**Table of computed minimum direct gap, density and shear modulus for crystals that contain tin**

Calculations with PBE in VASP provided the minimum direct gap, density and shear modulus of the 9 crystals that contain tin collected in the following table.

\begin{tabular}{lrrr}
\hline
crystal & minimum direct gap (eV) & density (g/cm³) & shear modulus (GPa) \\
\hline
MgCdSn2O6 (R3) & 1.70 & 6.20 & 56 \\
MgSnN2 (I-42d) & 0.98 & 4.96 & 60 \\
SiGe2SnO8 (P2) & 1.84 & 5.94 & 111 \\
SrCaSn2O6 (Fm-3m) & 1.15 & 5.60 & 85 \\
SnO2 (P4\_2/mnm) & 0.63 & 6.61 & 84 \\
GeSn2Te2Se (P3m1) & 0.38 & 5.97 & 20 \\
SrSnO3 (cubic perovskite) & 1.77 & 6.07 & 88 \\
Si2GeSnO8 (P2/m) & 2.13 & 5.45 & 138 \\
Mg3SnPb2Se6 (C2/m) & 0.73 & 5.94 & 28 \\
\hline
\end{tabular}

The shear modulus and the minimum direct gap vary largely in the same direction: a higher shear modulus usually coincides with a larger minimum direct gap. A counterexample is provided by SnO2 and MgCdSn2O6. With a shear modulus of 84 GPa, SnO2 exceeds the 56 GPa of MgCdSn2O6 in this respect, yet its minimum direct gap is smaller: 0.63 eV, as opposed to 1.70 eV for MgCdSn2O6. On average, the shear modulus is 94 GPa for the 6 crystals that contain oxygen and 36 GPa for the others.